This table covers 10 films with (110) faces. Its columns hold the mean nearest-neighbour distance and surface energy, which we obtain from PET-OMat-S calculations in UPET.

```json
[
  {"crystal": "Fe2CoNi(110)", "crystal structure": "Pmmm", "film": "4.1 Å", "mean nearest-neighbour distance (Å)": 2.362, "surface energy (J/m²)": 2.05},
  {"crystal": "TiCrN2(110)", "crystal structure": "P4/mmm", "film": "8.4 Å", "mean nearest-neighbour distance (Å)": 2.045, "surface energy (J/m²)": 0.88},
  {"crystal": "AlCoNiRu(110)", "crystal structure": "F-43m", "film": "8.1 Å", "mean nearest-neighbour distance (Å)": 2.478, "surface energy (J/m²)": 2.01},
  {"crystal": "NbAlRu2(110)", "crystal structure": "Heusler", "film": "4.4 Å", "mean nearest-neighbour distance (Å)": 2.562, "surface energy (J/m²)": 2.40},
  {"crystal": "MnFe2Co(110)", "crystal structure": "P4/mmm", "film": "5.9 Å", "mean nearest-neighbour distance (Å)": 2.407, "surface energy (J/m²)": 2.45},
  {"crystal": "InBi(110)", "crystal structure": "zinc blende", "film": "4.8 Å", "mean nearest-neighbour distance (Å)": 2.941, "surface energy (J/m²)": 0.22},
  {"crystal": "In2Ir(110)", "crystal structure": "antifluorite", "film": "4.5 Å", "mean nearest-neighbour distance (Å)": 2.678, "surface energy (J/m²)": 0.91},
  {"crystal": "BaWO4(110)", "crystal structure": "I4_1/amd", "film": "8.5 Å", "mean nearest-neighbour distance (Å)": 1.964, "surface energy (J/m²)": 0.36},
  {"crystal": "NiSi(110)", "crystal structure": "Pnma", "film": "8.4 Å", "mean nearest-neighbour distance (Å)": 2.231, "surface energy (J/m²)": 1.71},
  {"crystal": "MnCoNiPd(110)", "crystal structure": "Pmm2", "film": "4.2 Å", "mean nearest-neighbour distance (Å)": 2.447, "surface energy (J/m²)": 1.59}
]
```

Across the table, the mean nearest-neighbour distance and the surface energy vary without a clear pattern between them.